Calculated minimum direct gap and effective electron mass for a set of crystals of four elements

This table gives calculated values of the minimum direct gap and effective electron mass for 11 crystals of four elements. The calculations used PBEsol and were carried out in SIESTA 5.4.2. The mean atomic mass follows from the formula of each compound and is included for reference, not as a calculated result.

```
crystal     structure  minimum direct gap (eV)  mean atomic mass (u)  electron mass (mₑ)
ZnCdW2O8           P2                      2.9                 56.12                 1.8
Zn4PbSeS4         R3m                      1.3                 67.59                 1.0
La2AlGaO6      P4/mmm                      3.5                 47.05                 0.5
RbKHg2F6       P4/mmm                      2.7                 63.97                 0.4
AgSnBO4           I-4                      0.9                 43.06                 0.3
Cs2AgSbBr6      Fm-3m                      1.9                 97.49                 0.3
LiMg2AlSe4      I-42m                      2.8                 49.80                 0.2
MgZn4HgS6         R3m                      1.1                 56.56                 0.2
NaSbTeSe          R3m                      1.2                 87.83                 0.1
AlGaIn2N4        P3m1                      0.7                 47.80                 0.1
AlIn4SbP4         I-4                      0.9                 73.19                 0.1
```

Crystals with a larger effective electron mass generally have a larger minimum direct gap as well, although the relation is not strict. A counterexample is provided by Zn4PbSeS4 and LiMg2AlSe4. With an effective electron mass of 1.0 mₑ, Zn4PbSeS4 exceeds the 0.2 mₑ of LiMg2AlSe4 in this respect, yet its minimum direct gap is smaller: 1.3 eV, as opposed to 2.8 eV for LiMg2AlSe4. A further exception is found for AgSnBO4 and NaSbTeSe: AgSnBO4 has the larger effective electron mass of the two (0.3 mₑ against 0.1 mₑ), yet its minimum direct gap of 0.9 eV is smaller than that of NaSbTeSe (1.2 eV). Among the crystals in the table, 3 contain oxygen. Their mean minimum direct gap is 2.4 eV, compared with 1.6 eV for the remainder. The largest minimum direct gap in the table belongs to La2AlGaO6, with 3.5 eV. The smallest minimum direct gap is that of AlGaIn2N4, with 0.7 eV.